The table lists the net spin moment per atom and Fermi velocity of 9 crystals that contain cobalt, calculated with optB88-vdW in SIESTA. All calculations start from geometries previously relaxed with PBE.

\begin{tabular}{lrrr}
\hline
crystal & structure & net moment per atom (μB) & mean Fermi velocity (×10⁵ m/s) \\
\hline
Co2RhRu & P4/mmm & 0.60 & 3.27 \\
AlCdCoRu & P4mm & 0.27 & 2.76 \\
CoPd & R-3m & 1.06 & 3.37 \\
ZnCoPdPt & Pmm2 & 0.57 & 2.54 \\
CoAg & R-3m & 0.85 & 3.22 \\
CoCu & P4/nmm & 0.76 & 3.40 \\
Co2CuAg & P-6m2 & 0.82 & 3.03 \\
CoPt & R-3m & 1.08 & 3.73 \\
AlCoRuGe & P4mm & 0.08 & 3.75 \\
\hline
\end{tabular}

The net spin moment per atom ranges from 0.08 μB for AlCoRuGe to 1.08 μB for CoPt. Within this set, the net spin moment per atom shows no consistent dependence on the Fermi velocity. Although their Fermi velocity is almost equal, at 3.73 ×10⁵ m/s for CoPt and 3.75 ×10⁵ m/s for AlCoRuGe, the two differ markedly in net spin moment per atom: 1.08 μB against 0.08 μB.